Below are 9 point defects in crystals that contain antimony with their maximum shift of a host atom, outward shift of the neighbours and defect formation energy. The values come from PBEsol calculations run in VASP.

```
crystal      crystal structure                                                                         defect  max. shift of a host atom (Å)  mean outward shift of neighbours (Å)  defect formation energy (eV)
GaIn2SbP2                 P3m1                            P vacancy (next to 1 Ga and 3 In), cell of 23 atoms                           0.41                                 -0.37                          2.02
Al5InSb6                    Pm                                     Sb vacancy (site 4 of 6), cell of 23 atoms                           1.15                                 -0.25                          2.85
Al6Sb5As                    Pm                                     Sb vacancy (site 4 of 5), cell of 23 atoms                           0.89                                 -0.24                          3.13
AlGa7Sb2P6                  Pm                    Ga-on-Sb antisite (next to 2 Al and 2 Ga), cell of 32 atoms                           0.21                                 -0.15                          1.17
In2BiSb                    R3m  Sb-on-Bi antisite, +0.8% biaxial strain in the (0001) plane, cell of 28 atoms                           0.06                                 -0.06                         -0.25
MgAuSb                   I-4m2            Mg vacancy, −2% biaxial strain in the (001) plane, cell of 23 atoms                           0.07                                  0.01                          0.81
Al3GaSb2As2               Amm2                              As-on-Al antisite (site 2 of 2), cell of 32 atoms                           0.16                                  0.10                          1.65
In3SbAsP                    Cm                                            Sb-on-As antisite, cell of 36 atoms                           0.14                                  0.13                          0.35
InAlSb2                 Pmn2_1                                            Sb-on-Al antisite, cell of 32 atoms                           0.32                                  0.25                          1.42
```

The defect formation energy mostly follows the maximum shift of a host atom. A larger maximum shift of a host atom usually comes with a higher defect formation energy. The Sb vacancy in Al5InSb6 and the Sb vacancy in Al6Sb5As go against this. Although the Sb vacancy in Al5InSb6 has the larger maximum shift of a host atom of the two (1.15 Å and 0.89 Å), its defect formation energy of 2.85 eV is lower than the 3.13 eV of the Sb vacancy in Al6Sb5As.

The defects are neutral. Their energies are for atoms exchanged with the pure elements.